The values of volume per atom and density shown here for 8 crystals of two elements come from PBE+SOC calculations carried out in the unnamed plane-wave code. The mean atomic mass depends only on the formula, so it is not an outcome of the calculations.

| crystal | structure | volume per atom (Å³) | density (g/cm³) | mean atomic mass (u) |
|---|---|---|---|---|
| Li2Se | antifluorite | 18.0 | 2.848 | 30.95 |
| KZn | CsCl type | 37.3 | 2.328 | 52.24 |
| BaB2 | P6/mmm | 15.2 | 5.775 | 52.98 |
| BaF2 | CdI2 type | 27.8 | 3.489 | 58.44 |
| AlSn | WC type | 25.2 | 4.793 | 72.85 |
| CdSe | wurtzite | 29.8 | 5.339 | 95.69 |
| HfN | rock salt | 11.7 | 13.616 | 96.25 |
| ZnAu | CsCl type | 16.1 | 13.556 | 131.18 |

The volume per atom ranges from 11.7 Å³ for HfN up to 37.3 Å³ for KZn. On the whole, crystals with a larger volume per atom have a lower density, though the trend is not strict. Comparing CdSe and Li2Se shows an exception. The volume per atom is larger for CdSe (29.8 Å³) than for Li2Se (18.0 Å³). The density, however, is higher for CdSe (5.339 g/cm³) than for Li2Se (2.848 g/cm³). CdSe is denser than Li2Se despite having more volume per atom. This is because its atoms are heavier on average: 95.69 u against 30.95 u.